Calculation results for films that contain oxygen, electron affinity and band gap

Below are 7 films that contain oxygen. For each, the electron affinity and band gap were calculated. The calculations used r2SCAN+D4 in VASP. Before these calculations, the structures had been relaxed with PBE.

```
crystal         crystal structure    film  electron affinity (eV)  band gap (eV)
Mg3ZnO4(11-20)               P3m1   4.9 Å                    2.82          2.784
CdO(110)              zinc blende   9.1 Å                    5.09          0.777
MgO(100)                 P4_2/mnm  13.9 Å                    2.23          3.531
Al2O3(0001)                  R-3c   8.7 Å                    1.36          5.515
LaCuSO(100)                P4/nmm   8.0 Å                    2.19          1.879
SiO2(001)                  rutile   4.0 Å                    4.79          2.586
Li2SO4(100)                P2_1/c   8.1 Å                    0.97          6.601
```

The band gap is largest for Li2SO4(100) and smallest for CdO(110). The values are 6.601 eV and 0.777 eV. Where the band gap is larger, the electron affinity is mostly smaller. Mg3ZnO4(11-20) and LaCuSO(100) break the tendency. With 2.784 eV, the band gap of Mg3ZnO4(11-20) is larger than the 1.879 eV of LaCuSO(100). Its electron affinity, 2.82 eV, is larger than the 2.19 eV of LaCuSO(100).